## Summary of lattice parameter c, lattice parameter b and transverse speed of sound for crystals of space group P2/c

Below are the lattice parameter c, lattice parameter b and transverse speed of sound of 6 crystals of space group P2/c. All values were calculated with SevenNet-0+D3(BJ) in SevenNet.

| crystal | c (Å) | b (Å) | transverse speed of sound (km/s) |
|---|---|---|---|
| TaGaO4 | 4.998 | 5.601 | 3.1 |
| MgNb2O6 | 5.112 | 5.802 | 3.1 |
| LiLuF4 | 5.195 | 5.195 | 1.8 |
| YNbO4 | 5.347 | 5.450 | 3.3 |
| NbTlO4 | 5.275 | 5.900 | 2.2 |
| NbBiO4 | 5.422 | 5.691 | 2.4 |

The transverse speed of sound ranged from 1.8 km/s for LiLuF4 to 3.3 km/s for YNbO4. In this set, the transverse speed of sound did not follow the lattice parameter c in any recognisable pattern.